# Electron affinity and minimum direct gap of films with (110) faces

For 12 films with (110) faces, the following table gives the electron affinity and minimum direct gap as calculated with PBEsol in Quantum ESPRESSO.

<table>
<tr><th>crystal</th><th>crystal structure</th><th>film</th><th>electron affinity (eV)</th><th>minimum direct gap (eV)</th></tr>
<tr><td>ZnSe2(110)</td><td>Pa-3</td><td>6.6 Å</td><td>4.300</td><td>0.79</td></tr>
<tr><td>SiO2(110)</td><td>rutile</td><td>11.8 Å</td><td>4.044</td><td>3.94</td></tr>
<tr><td>AgCl(110)</td><td>rock salt</td><td>9.6 Å</td><td>4.677</td><td>0.88</td></tr>
<tr><td>LiAgTe(110)</td><td>half-Heusler</td><td>9.2 Å</td><td>3.200</td><td>1.15</td></tr>
<tr><td>ZrHfO4(110)</td><td>I4_1/a</td><td>7.1 Å</td><td>2.283</td><td>3.61</td></tr>
<tr><td>InAlN2(110)</td><td>I-42d</td><td>8.3 Å</td><td>4.388</td><td>0.99</td></tr>
<tr><td>SnS(110)</td><td>Pnma</td><td>7.5 Å</td><td>4.145</td><td>1.08</td></tr>
<tr><td>Mg4ZnO5(110)</td><td>I4/m</td><td>14.2 Å</td><td>2.284</td><td>2.89</td></tr>
<tr><td>HfO2(110)</td><td>I4_1/amd</td><td>7.0 Å</td><td>2.483</td><td>3.43</td></tr>
<tr><td>Rb4HCl3(110)</td><td>P4/mmm</td><td>16.2 Å</td><td>0.941</td><td>3.17</td></tr>
<tr><td>AgGaS2(110)</td><td>I-42d</td><td>8.0 Å</td><td>4.231</td><td>1.79</td></tr>
<tr><td>HfSiO4(110)</td><td>I4_1/amd</td><td>7.0 Å</td><td>3.547</td><td>4.33</td></tr>
</table>

The electron affinity and the minimum direct gap mostly pull in opposite directions here: a larger electron affinity usually comes with a smaller minimum direct gap. Not all crystals follow this pattern. The electron affinity is larger for SiO2(110) (4.044 eV) than for Mg4ZnO5(110) (2.284 eV), whereas the minimum direct gap of SiO2(110) (3.94 eV) is larger than that of Mg4ZnO5(110) (2.89 eV). If we split the table, the 5 crystals that contain oxygen come to a mean minimum direct gap of 3.64 eV, against 1.41 eV for all others.